We calculate mean nearest-neighbour distance, minimum optical phonon frequency, density and maximum zone-centre phonon frequency without LO shift for 10 crystals that contain titanium with r2SCAN, using the unnamed plane-wave code, and list them below.

```
crystal    structure  mean nearest-neighbour distance (Å)  min. optical phonon at Γ (cm⁻¹)  density (g/cm³)  max. phonon at Γ, no LO shift (cm⁻¹)
ZrTiO4        Pmc2_1                               1.8968                               32              3.0                                 979.4
SrTiO3          Amm2                               2.0694                              -33              5.1                                 549.0
Ca2HfTiO6     P4/mmm                               2.1069                             -189              5.3                                 841.0
Ti2SeS         P-6m2                               2.5120                              203              5.4                                 315.9
Ti2AsC          R-3m                               2.2905                              195              5.7                                 560.0
TiGe3O8         Pmmm                               1.8891                              123              5.7                                 851.7
LuTiSi        P4/nmm                               2.7627                               95              7.2                                 308.9
ZrTiPb2O6         Cm                               2.0143                               32              7.8                                 718.1
TiAl2Pt         P3m1                               2.6850                               93              7.9                                 348.6
TiTaW2        P4/mmm                               2.7707                              114             15.1                                 268.4
```

Of all entries, TiTaW2 has the largest mean nearest-neighbour distance, 2.7707 Å, and TiGe3O8 the smallest, 1.8891 Å. Sorting by maximum zone-centre phonon frequency without LO shift roughly reverses the order by mean nearest-neighbour distance: the higher the maximum zone-centre phonon frequency without LO shift, the smaller the mean nearest-neighbour distance, on the whole. Compare ZrTiO4 with TiGe3O8: the maximum zone-centre phonon frequency without LO shift of ZrTiO4 is higher at 979.4 cm⁻¹ (against 851.7 cm⁻¹), but its mean nearest-neighbour distance of 1.8968 Å is larger than the 1.8891 Å of TiGe3O8. The table gives imaginary frequencies a minus sign. A structure with such a frequency is not stable in the form shown.